## A computational survey of longitudinal speed of sound, transverse speed of sound, heat capacity at 300 K and bulk modulus in crystals of space group Cmmm

This table lists 6 crystals of space group Cmmm together with their longitudinal speed of sound, transverse speed of sound, heat capacity at 300 K and bulk modulus, each computed with PET-OMAD-S as implemented in UPET.

| crystal | longitudinal speed of sound (km/s) | transverse speed of sound (km/s) | isobaric heat capacity at 300 K (J/(K·mol of atoms)) | bulk modulus (GPa) |
|---|---|---|---|---|
| TaMo | 4.6 | 2.1 | 23.9 | 218.50 |
| NbMo | 5.4 | 2.5 | 23.6 | 202.34 |
| BaSrAl8 | 4.9 | 2.5 | 23.7 | 50.68 |
| VMo | 5.9 | 2.7 | 23.1 | 216.68 |
| ZrHfCo4Si4 | 6.4 | 3.7 | 21.5 | 185.32 |
| ScAlIn2N4 | 7.2 | 4.0 | 20.7 | 199.03 |

The highest heat capacity at 300 K in the table belongs to TaMo (23.9 J/(K·mol of atoms)), and the lowest to ScAlIn2N4 (20.7 J/(K·mol of atoms)). Without exception, the order by heat capacity at 300 K is the reverse of the order by longitudinal speed of sound.